The following table covers 6 crystals of three elements and gives their shear modulus, band gap, elastic constant C12 and Poisson's ratio as calculated with r2SCAN in GPAW.

| crystal | shear modulus (GPa) | band gap (eV) | C12 (GPa) | Poisson's ratio |
|---|---|---|---|---|
| Ca3AsCl3 (Pm-3m) | 28 | 2.20 | 13 | 0.2232 |
| NaSnP (P6_3mc) | 22 | 0.89 | 20 | 0.2375 |
| HfNiGe (half-Heusler) | 93 | 0.72 | 100 | 0.2550 |
| LiAg2Sn (Heusler) | 20 | 0.00 | 66 | 0.3693 |
| Sc2ZnPd (Heusler) | 42 | 0.00 | 81 | 0.3184 |
| MnPd2Sb (Heusler) | 16 | 0.00 | 130 | 0.4405 |

MnPd2Sb tops the table in elastic constant C12 with 130 GPa. Ca3AsCl3 sits at the bottom with 13 GPa. Crystals with a higher elastic constant C12 mostly have a higher Poisson's ratio as well. The trend fails for HfNiGe against LiAg2Sn: HfNiGe leads in elastic constant C12 (100 GPa against 66 GPa), but its Poisson's ratio is lower (0.2550 against 0.3693).